### Formation energy and volume per atom of crystals that contain tin

For 8 crystals that contain tin, the formation energy and volume per atom given below were calculated with PBE using CP2K. Volumes obtained with PBE are usually slightly larger than measured ones, which makes the densities slightly too low.

```
crystal        structure  formation energy (eV/atom)  volume per atom (Å³)
TiSn3O8              R-3                       -1.69                  11.3
ZrHfSn2O8            P-1                       -2.43                  12.9
BaSr2Sn3O9         P-3m1                       -2.04                  14.5
Sr2SnPbO6          Fm-3m                       -1.79                  15.1
Sn3C                 R3m                        0.60                  24.5
Hf2Sn2TeSe2S5         P1                       -0.84                  26.1
In2SnTe2S2         I-4m2                       -0.28                  28.8
SnSe2             P6_222                       -0.10                  43.8
```

In most cases the formation energy is higher where the volume per atom is larger. The tendency does not hold for BaSr2Sn3O9 and TiSn3O8: the volume per atom of BaSr2Sn3O9 is larger (14.5 Å³ against 11.3 Å³), while its formation energy is lower (-2.04 eV/atom against -1.69 eV/atom). Of the crystals listed, Sn3C has the highest formation energy (0.60 eV/atom) and ZrHfSn2O8 the lowest formation energy (-2.43 eV/atom). The formation energy averages -1.99 eV/atom among the 4 crystals that contain oxygen and -0.15 eV/atom among the rest.